The table below lists the mean nearest-neighbour distance and surface energy of 9 films with (100) faces. All values were calculated with SevenNet-0 in SevenNet.

```
crystal         crystal structure    film  mean nearest-neighbour distance (Å)  surface energy (J/m²)
TiGeO4(100)                  Cmmm   9.6 Å                                1.878                    0.6
CsO2(100)                  I4/mmm   4.5 Å                                1.878                    0.2
PtIrO4(100)               P-42_1m   9.1 Å                                1.961                    0.9
MgZn4O5(100)                 C2/m  17.4 Å                                2.064                    1.6
Co6Ru(100)                   C2/m   3.9 Å                                2.332                    2.7
FeCo4(100)                   C2/m   3.6 Å                                2.370                    2.2
Fe2Co(100)                   Fmmm   5.6 Å                                2.398                    2.1
Al3Ga2As5(100)               Imm2   4.1 Å                                2.435                    0.4
AlIn2P3(100)                I-4m2   6.1 Å                                2.460                    0.6
```

If we compare the mean nearest-neighbour distance with the surface energy, no clear pattern appears. Knowing one of them here does not tell us much about the other. The surface energy spans a range from 0.2 J/m² for CsO2(100) up to 2.7 J/m² for Co6Ru(100). These are the lowest and highest values in the table. Taking the mean surface energy over the 3 crystals that contain cobalt gives 2.3 J/m². For the remaining crystals, the mean is 0.7 J/m².